Using PBEsol as implemented in the unnamed plane-wave code, we obtain the volume per atom, density of states near the Fermi level and minimum optical phonon frequency of 12 crystals of two elements, shown in the table. The mean atomic mass is fixed by the formula and needs no calculation.

| crystal | volume per atom (Å³) | DOS within 0.2 eV of the Fermi level (states/eV per atom) | mean atomic mass (u) | min. optical phonon at Γ (cm⁻¹) |
|---|---|---|---|---|
| Al4W5 (P-3m1) | 15.2 | 0.79 | 114 | −57.7 |
| CuSn4 (Ccce) | 23.3 | 0.43 | 108 | 35.1 |
| GaSb (R-3m) | 28.8 | 0.05 | 96 | 36.7 |
| TaV6 (I4/mmm) | 13.7 | 1.63 | 70 | 43.9 |
| Li5Zr2 (R-3m) | 19.2 | 0.72 | 31 | 86.5 |
| In2Cd (antifluorite) | 26.4 | 0.38 | 114 | 89.1 |
| VPt2 (Immm) | 14.2 | 0.68 | 147 | 110.0 |
| TiW (P2_1/m) | 15.7 | 1.19 | 116 | 130.6 |
| TaSi2 (Fddd) | 14.4 | 0.30 | 79 | 144.6 |
| V7Ru (Im-3m) | 12.9 | 1.37 | 57 | 199.5 |
| Mn2B (I4/mcm) | 8.5 | 0.80 | 40 | 243.3 |
| WB4 (Immm) | 8.5 | 0.08 | 45 | 312.3 |

The minimum optical phonon frequency ranges from −57.7 cm⁻¹ for Al4W5 to 312.3 cm⁻¹ for WB4. A larger volume per atom largely goes together with a lower minimum optical phonon frequency, though not for every pair of crystals. The tendency does not hold for In2Cd and Al4W5. With a volume per atom of 26.4 Å³, In2Cd exceeds Al4W5 (15.2 Å³) in this respect, but its minimum optical phonon frequency of 89.1 cm⁻¹ is higher than that of Al4W5, which is −57.7 cm⁻¹.

Negative entries in the table denote imaginary phonon frequencies, which show that the structure is not stable in this form.